None of the numbers below were measured. The mean nearest-neighbour distance and band gap of these 15 crystals of two elements were calculated with PBE+D3(BJ) in VASP.

```
crystal,mean nearest-neighbour distance (Å),band gap (eV)
WO2 (rutile),1.98,0.000
SnTe5 (Cmcm),3.05,0.000
SnP (rock salt),2.76,0.000
ScCl (R-3m),2.57,0.000
InAs (Pa-3),2.64,0.000
CoP4 (Immm),2.31,0.000
ReCl4 (P2/c),2.34,0.296
SnO2 (rutile),2.08,0.788
VF4 (Cmmm),1.83,0.867
HfS2 (P6_3mc),2.54,0.971
NiCl2 (R-3m),2.38,1.003
SnCl4 (I4/mmm),2.42,1.147
MnCl2 (P4_2/nmc),2.36,1.804
TeO3 (C2/m),1.97,2.060
LaCl3 (P6_3/m),2.94,3.904
```

Of all the crystals here, SnTe5 has the largest mean nearest-neighbour distance (3.05 Å) and VF4 the smallest (1.83 Å). Whatever the band gap, the mean nearest-neighbour distance seems to go its own way in this table.